A table of elastic constant C44, minimum optical phonon frequency and elastic constant C11 for crystals of four elements

This table collects calculated elastic constant C44, minimum optical phonon frequency and elastic constant C11 for 10 crystals of four elements, obtained with PET-MAD-S 1.6 in UPET.

| crystal | structure | C44 (GPa) | min. optical phonon at Γ (cm⁻¹) | C11 (GPa) |
|---|---|---|---|---|
| BaCdW2O8 | I-4 | 0 | 55.1 | 126.7 |
| Mg3ZnTe3Se | R3m | 11 | 26.5 | 66.0 |
| Li4MgHg2Ge | R3m | 13 | 43.4 | 75.3 |
| Na2LiBr2Cl | P3m1 | 16 | 63.2 | 38.0 |
| MgZn3Te2Se2 | P3m1 | 18 | 35.2 | 77.0 |
| Mg3PbTe2Se2 | R3m | 33 | 44.3 | 87.4 |
| AlGa2As2N | P3m1 | 43 | 59.2 | 139.2 |
| VInSi2O8 | I-4m2 | 64 | 126.1 | 377.4 |
| ZrTi2WC4 | I-4m2 | 132 | 142.7 | 557.8 |
| Ti2VC2N | I4mm | 136 | 177.8 | 460.4 |

The elastic constant C11 ranges from 38.0 GPa for Na2LiBr2Cl to 557.8 GPa for ZrTi2WC4. The elastic constant C44 and the elastic constant C11 tend to rise together: a higher elastic constant C44 usually goes with a higher elastic constant C11. Na2LiBr2Cl and BaCdW2O8 break the pattern. The elastic constant C44 is 16 GPa for Na2LiBr2Cl and 0 GPa for BaCdW2O8, yet the elastic constant C11 of Na2LiBr2Cl, 38.0 GPa, is lower than the 126.7 GPa of BaCdW2O8.